Here we summarize PBEsol calculations in VASP of the effective electron mass and band gap for 9 crystals that contain yttrium. The mean atomic mass is not a result of the calculations. It follows directly from the formula.

| crystal | electron mass (mₑ) | mean atomic mass (u) | band gap (eV) |
|---|---|---|---|
| RbYO2 (R-3m) | 0.58 | 51.59 | 3.57 |
| YGaIn2O6 (R3) | 0.25 | 48.43 | 2.14 |
| YAlInN3 (P3m1) | 0.43 | 45.45 | 1.52 |
| Y2Cl3F3 (P-6m2) | 0.99 | 42.64 | 4.12 |
| Y2Al2InN5 (R3m) | 0.37 | 41.66 | 0.64 |
| LaYSc2O6 (Pmn2_1) | 1.75 | 41.37 | 4.17 |
| YAl2InN4 (Cm) | 0.22 | 39.21 | 1.47 |
| YAl4Ga3N8 (Pm) | 0.25 | 32.38 | 2.29 |
| YAlSi2O7 (C2) | 0.48 | 25.82 | 4.83 |

In this table, YAlSi2O7 has the largest band gap, at 4.83 eV, and Y2Al2InN5 the smallest, at 0.64 eV. Crystals with a larger band gap mostly have a larger effective electron mass as well, though the trend is not strict. The trend does not hold for YAl4Ga3N8 and YAlInN3. With 2.29 eV against 1.52 eV, YAl4Ga3N8 has the larger band gap, and still its effective electron mass, at 0.25 mₑ, is smaller than that of YAlInN3, at 0.43 mₑ. With almost equal band gap (4.12 eV for Y2Cl3F3, 4.17 eV for LaYSc2O6), these two still differ clearly in effective electron mass: 0.99 mₑ against 1.75 mₑ. The mean band gap is 1.44 eV for the 4 crystals that contain indium and 3.80 eV for all others.